Formation energy, minimum direct gap and mean nearest-neighbour distance of crystals that contain tellurium

Each of the 9 crystals that contain tellurium in the table was calculated with PBE+D3(BJ) in VASP, and the table gives the resulting formation energy, minimum direct gap and mean nearest-neighbour distance.

\begin{tabular}{lrrr}
\hline
crystal & formation energy (eV/atom) & minimum direct gap (eV) & mean nearest-neighbour distance (Å) \\
\hline
Bi3SbTe3Se3 (Pm) & -0.261 & 0.34 & 2.940 \\
BiSbTe2S (Cm) & -0.225 & 0.26 & 2.917 \\
Cd5Te3Se2 (R3m) & -0.413 & 0.24 & 2.731 \\
W2Te3Se (P3m1) & -0.171 & 0.96 & 2.665 \\
MoTeSe (P-6m2) & -0.448 & 0.68 & 2.625 \\
GaInTeSe (Cm) & -0.370 & 0.29 & 2.621 \\
Te3Cl2 (P2\_1/c) & -0.349 & 1.33 & 2.611 \\
Zn3Te2Se (P3m1) & -0.448 & 0.64 & 2.542 \\
Cs2Zn3TeN2 (P6/mmm) & -0.113 & 0.53 & 2.453 \\
\hline
\end{tabular}

Sorting the crystals by formation energy does not bring any clear order into their mean nearest-neighbour distances. Of the crystals in the table, 6 contain selenium. Their mean formation energy is -0.352 eV/atom, against -0.229 eV/atom for the others.